The table lists the ionisation energy, minimum direct gap and electron affinity of 9 films that contain aluminium, calculated with LDA in CP2K. Structures: relaxed with PBEsol before these calculations.

```
crystal             crystal structure    film  ionisation energy (eV)  minimum direct gap (eV)  electron affinity (eV)
TiAlBi2O6(11-20)                  R-3  11.1 Å                     5.0                     0.99                     4.1
KAlTe2(101)                    I4/mcm   8.0 Å                     4.9                     1.98                     3.0
ScAlO3(11-20)                     R3c   5.1 Å                     6.8                     3.49                     3.3
Al4Sb3As(010)                      Cm   4.3 Å                     5.4                     1.67                     3.9
Sc2Al3InN6(10-10)                P31m   9.8 Å                     4.6                     2.14                     2.5
Al3In2As5(100)                   Imm2   4.1 Å                     5.5                     1.74                     3.8
Al2Ga2InAs5(11-20)                R3m   6.1 Å                     5.2                     0.45                     4.9
Al2GaIn3As3P3(010)                 Cm  18.4 Å                     5.3                     1.11                     4.3
InAlN2(100)                    Pmn2_1   6.6 Å                     5.9                     1.30                     4.6
```

The largest minimum direct gap belongs to ScAlO3(11-20) (3.49 eV), the smallest to Al2Ga2InAs5(11-20) (0.45 eV). The electron affinity mostly falls as the minimum direct gap rises: a larger minimum direct gap tends to come with a smaller electron affinity.

The trend fails for InAlN2(100) against TiAlBi2O6(11-20). With the larger minimum direct gap (1.30 eV against 0.99 eV), InAlN2(100) has the larger electron affinity (4.6 eV against 4.1 eV). For the 4 crystals that contain arsenic, the minimum direct gap averages 1.24 eV. For the others it averages 1.98 eV.